**Crystals of space group P6_3mc compared by band gaps**

Using GPAW 26.7.0 with r2SCAN+D3(BJ), we calculated the band gaps of 8 crystals of space group P6_3mc. Here are the numbers. For the structures, we relied on a prior relaxation with PBE+D3(BJ). The mean atomic mass needs no calculation of this kind, since the formula fixes it.

```
crystal	band gap (eV)	mean atomic mass (u)
BiTeCl	1.47	124.01
GeC	2.38	42.32
GaInTe2	0.31	109.94
SiC	2.42	20.05
GaSe	1.32	74.35
SnS2	1.37	60.94
GaN	1.77	41.87
Zn2In2S5	0.43	57.86
```

Of all the crystals listed, SiC has the largest band gap at 2.42 eV, while GaInTe2 has the smallest at 0.31 eV. Broadly speaking, the crystals whose band gap is larger are the ones whose mean atomic mass is lower. One exception is BiTeCl compared with Zn2In2S5: BiTeCl has the larger band gap of the two (1.47 eV against 0.43 eV), yet its mean atomic mass is higher (124.01 u against 57.86 u).